Below are the work function and density of states near the Fermi level of 15 films with (11-20) faces. The values are results of PBEsol calculations carried out with GPAW.

| crystal | crystal structure | film | work function (eV) | DOS within 0.2 eV of the Fermi level (states/eV per atom) |
|---|---|---|---|---|
| Si2GeC(11-20) | P3m1 | 10.3 Å | 4.41 | 0.19 |
| AlCu(11-20) | – | 10 Å, Al at the surface | 4.12 | 0.30 |
| Cu2Ag(11-20) | P-3m1 | 6.7 Å | 4.36 | 0.30 |
| Al5Ga2Cu7(11-20) | – | 10 Å, Ga at the surface | 4.29 | 0.31 |
| Zr2Al3B10(11-20) | – | 8 Å, Zr at the surface | 3.87 | 0.36 |
| Al6Ag(11-20) | R-3 | 11.3 Å | 4.19 | 0.40 |
| TaNbC2(11-20) | R-3m | 6.3 Å | 4.19 | 0.42 |
| VGe2Sb(11-20) | R3m | 3.6 Å | 4.59 | 0.74 |
| HfWCN(11-20) | P3m1 | 4.5 Å | 4.05 | 0.80 |
| AuPd(11-20) | – | 8 Å, Au at the surface | 5.19 | 0.93 |
| AgRu(11-20) | WC type | 5.4 Å | 4.66 | 1.19 |
| HfTa(11-20) | R-3m | 9.1 Å | 3.44 | 1.32 |
| BaLu2Zr(11-20) | P-6m2 | 5.2 Å | 2.60 | 1.36 |
| Ti(11-20) | P6/mmm | 11.3 Å | 4.50 | 1.42 |
| CoRh(11-20) | WC type | 3.9 Å | 4.56 | 1.44 |

With 5.19 eV, AuPd(11-20) has the largest work function in the table, while BaLu2Zr(11-20) has the smallest, 2.60 eV. No clear relation between the work function and the density of states near the Fermi level can be seen in this table. Although VGe2Sb(11-20) and Ti(11-20) are close in work function, at 4.59 eV and 4.50 eV, their density of states near the Fermi level values of 0.74 states/eV per atom and 1.42 states/eV per atom are clearly different.